This covers 11 point defects in crystals that contain tin. For each one the table gives defect formation energy, outward shift of the neighbours and gap between filled and empty levels, calculated with r2SCAN+D3(BJ) in VASP 6.6.1.

```
crystal      crystal structure                                             defect  defect formation energy (eV)  mean outward shift of neighbours (Å)  gap between filled and empty levels (eV)
HfPtSnSe6                 P3m1                       Sn vacancy, cell of 35 atoms                          4.49                                −0.009                                       0.0
SnSe2                CdI2 type                Sn-on-Se antisite, cell of 27 atoms                          3.62                                −0.144                                       0.0
TiSnSeS3                  P3m1                Sn-on-Ti antisite, cell of 24 atoms                          3.19                                 0.095                                       0.0
Al2CdSnO6                P-3m1         O vacancy (next to 3 Al), cell of 29 atoms                          7.02                                −0.042                                       0.1
Hf2Sn2Se5S3               P3m1  Sn-on-Hf antisite (site 1 of 2), cell of 36 atoms                          4.13                                 0.037                                       0.3
GeSnSe3S                  P3m1                       Sn vacancy, cell of 23 atoms                          3.03                                −0.033                                       0.3
SnSeS                     P3m1   S-on-Sn antisite (site 3 of 4), cell of 36 atoms                          2.44                                −0.106                                       0.9
PtSn3S8                   C2/m  Pt-on-Sn antisite (site 1 of 2), cell of 24 atoms                          0.06                                −0.157                                       1.3
HfSnS4                   P-3m1                 S-on-Sn antisite, cell of 24 atoms                          3.38                                −0.083                                       1.4
MgSnO2                      Pm  Mg-on-Sn antisite (site 1 of 3), cell of 24 atoms                         −2.21                                 0.031                                       1.7
MgSn3O4                   I4mm  Mg-on-Sn antisite (site 2 of 2), cell of 32 atoms                         −2.11                                 0.067                                       1.7
```

The defect formation energy ranges from −2.21 eV for the Mg-on-Sn antisite in MgSnO2 to 7.02 eV for the O vacancy in Al2CdSnO6. Gap between filled and empty levels and defect formation energy tend to go opposite ways. Where the gap between filled and empty levels is larger, the defect formation energy is usually lower.

The trend breaks for the Sn-on-Hf antisite in Hf2Sn2Se5S3 and the Sn-on-Ti antisite in TiSnSeS3. Their gaps between filled and empty levels are 0.3 eV and 0.0 eV, their defect formation energies 4.13 eV and 3.19 eV. So the Sn-on-Hf antisite in Hf2Sn2Se5S3 has the larger gap between filled and empty levels but a higher defect formation energy. The O vacancy in Al2CdSnO6 does not follow the tendency either, compared with the Sn-on-Se antisite in SnSe2. Its gap between filled and empty levels is larger, at 0.1 eV against 0.0 eV. Its defect formation energy is higher, though, at 7.02 eV against 3.62 eV. The energies are for neutral defects, with atoms exchanged with the pure elements.